For 9 crystals of space group P3m1 that contain chlorine, the lattice parameter c, volume per atom and density given below were obtained from MACE-MPA-0 calculations carried out in MACE.

| crystal | c (Å) | volume per atom (Å³) | density (g/cm³) |
|---|---|---|---|
| Cd2AsCl | 7.4158 | 31.9 | 4.36 |
| Hg2AsCl | 7.2572 | 31.7 | 6.69 |
| CdHgAsCl | 7.1620 | 31.5 | 5.59 |
| CdHgSbCl | 7.0475 | 35.3 | 5.54 |
| CdHgPCl | 7.0367 | 29.3 | 5.37 |
| Mn2AsCl | 6.9602 | 24.6 | 3.72 |
| NaAuCl2 | 6.9411 | 28.8 | 4.19 |
| NaCuCl2 | 6.9078 | 24.8 | 2.64 |
| LiCrAsCl | 6.4574 | 18.3 | 3.85 |

Among these crystals, CdHgSbCl has the largest volume per atom (35.3 Å³) and LiCrAsCl the smallest volume per atom (18.3 Å³). A larger volume per atom is, for most entries, accompanied by a larger lattice parameter c. The trend does not hold for CdHgSbCl and Hg2AsCl. Although the volume per atom of CdHgSbCl, 35.3 Å³, is larger than that of Hg2AsCl, 31.7 Å³, the lattice parameter c of CdHgSbCl (7.0475 Å) is smaller than that of Hg2AsCl (7.2572 Å). In the series CdHgPCl 29.3 Å³, CdHgAsCl 31.5 Å³, CdHgSbCl 35.3 Å³, in which a single element is replaced by those below it in the same group, the volume per atom increases at every step. The 4 crystals that contain cadmium have a mean volume per atom of 32.0 Å³, compared with 25.6 Å³ for the others.